A comparison of crystals of space group R3m by Young's modulus, elastic constant C11 and volume per atom

This table contains 7 crystals of space group R3m together with their Young's modulus, elastic constant C11 and volume per atom. None of the values were taken from elsewhere, since I calculated all of them with MACE-MPA-0 in MACE 0.3.16.

```
crystal	Young's modulus (GPa)	C11 (GPa)	volume per atom (Å³)
Mg2Zn2HgO5	90.12	161	13.3
Al3Ga2Sb2As3	71.65	102	25.9
AlIn3SbP3	71.64	107	27.1
Hf4SeS7	65.72	78	23.7
MgSeO	56.05	138	16.4
SiGe2Pb	50.55	71	26.4
Mg2TeSe	39.30	67	30.6
```

When I compared the volume per atom with the elastic constant C11, a larger volume per atom was most of the time linked to a lower elastic constant C11. I noticed at least one case that does not fit. With 27.1 Å³, the volume per atom of AlIn3SbP3 is larger than the 23.7 Å³ of Hf4SeS7, but the elastic constant C11 of AlIn3SbP3 is higher, at 107 GPa against 78 GPa. If I only take the 3 crystals that contain magnesium, the mean elastic constant C11 is 122 GPa. The other crystals give a mean of 90 GPa. I found the highest elastic constant C11 for Mg2Zn2HgO5, at 161 GPa, while the lowest belongs to Mg2TeSe, at 67 GPa.